Crystals of space group P3m1 that contain phosphorus: basal-plane thermal expansion coefficient at 300 K, lattice parameter a, heat capacity at 300 K and density

This table lists the basal-plane thermal expansion coefficient at 300 K, lattice parameter a, heat capacity at 300 K and density of 12 crystals of space group P3m1 that contain phosphorus, as calculated with PBEsol in VASP 6.6.1.

```
crystal,basal-plane thermal expansion coefficient at 300 K (×10⁻⁶/K),a (Å),isobaric heat capacity at 300 K (J/(K·mol of atoms)),density (g/cm³)
Ga2AsP,5.2,3.91,22.66,4.775
AlGaBP3,5.3,3.63,19.95,3.207
AlInSbP,4.3,4.20,23.08,4.540
In2PN,6.1,3.82,21.79,5.662
GaBP2,4.5,3.49,19.26,3.801
In3P2N,6.2,3.94,22.12,5.312
Ga2SbP,6.3,4.07,23.20,5.023
Al2GaSb2P,4.5,4.18,22.66,4.250
GaB2P3,3.5,3.39,17.86,3.608
B2PN,5.6,2.88,13.25,3.181
AlGa2P3,4.0,3.85,21.47,3.548
AlGa3P4,4.2,3.84,21.59,3.702
```

Crystals with a higher heat capacity at 300 K mostly have a larger lattice parameter a as well. One exception is In2PN: its heat capacity at 300 K is higher than that of AlGa2P3 (21.79 J/(K·mol of atoms) against 21.47 J/(K·mol of atoms)), yet its lattice parameter a is smaller (3.82 Å against 3.85 Å). With 23.20 J/(K·mol of atoms), Ga2SbP has the highest heat capacity at 300 K listed, while B2PN has the lowest at 13.25 J/(K·mol of atoms). Heat capacity at 300 K averages 17.58 J/(K·mol of atoms) among the 4 crystals that contain boron and 22.32 J/(K·mol of atoms) among the others.